### Computed formation energy, mean nearest-neighbour distance and density of selected crystals that contain germanium

For 14 crystals that contain germanium, the formation energy, mean nearest-neighbour distance and density given here were calculated with PBEsol, using VASP. No calculation enters the mean atomic mass, which is determined by the formula of each crystal.

| crystal | structure | mean atomic mass (u) | formation energy (eV/atom) | mean nearest-neighbour distance (Å) | density (g/cm³) |
|---|---|---|---|---|---|
| Mg3SiGe2N6 | P31c | 27.53 | -0.66 | 1.82 | 3.94 |
| ZrGe2N4 | R3m | 41.79 | -0.48 | 1.97 | 6.12 |
| Ba2SiGeO6 | Fm-3m | 47.14 | -2.50 | 2.05 | 6.91 |
| NiIrSiGe | Pmc2_1 | 87.91 | -0.47 | 2.35 | 10.66 |
| GeSn3Se2S6 | P1 | 64.92 | -0.30 | 2.36 | 3.93 |
| MgGeAsP | R3m | 50.71 | -0.07 | 2.42 | 3.56 |
| SiGe2Sn | Cm | 73.01 | 0.06 | 2.48 | 4.92 |
| Si2Ge5Sn5 | Cm | 84.41 | 0.07 | 2.52 | 5.18 |
| NaGe5 | P-42_1m | 64.36 | 0.01 | 2.54 | 5.24 |
| TiWSi2Ge2 | F222 | 72.19 | -0.35 | 2.54 | 8.34 |
| Cu2HgGeTe4 | Ama2 | 113.84 | -0.04 | 2.57 | 6.69 |
| Li2La2Si2Ge | Cmc2_1 | 60.07 | -0.67 | 2.71 | 4.85 |
| GeSb2Te2Se2 | Imm2 | 104.18 | -0.08 | 2.71 | 6.03 |
| GeSnPb2 | R3m | 151.44 | 0.25 | 2.78 | 7.28 |

For most pairs of crystals in the table, the one with the higher formation energy also has the higher mean atomic mass. The tendency does not hold for NaGe5 and NiIrSiGe. With a formation energy of 0.01 eV/atom, NaGe5 exceeds NiIrSiGe (-0.47 eV/atom) in this respect, but its mean atomic mass of 64.36 u is lower than that of NiIrSiGe, which is 87.91 u. The highest formation energy in the table belongs to GeSnPb2 (0.25 eV/atom), the lowest to Ba2SiGeO6 (-2.50 eV/atom).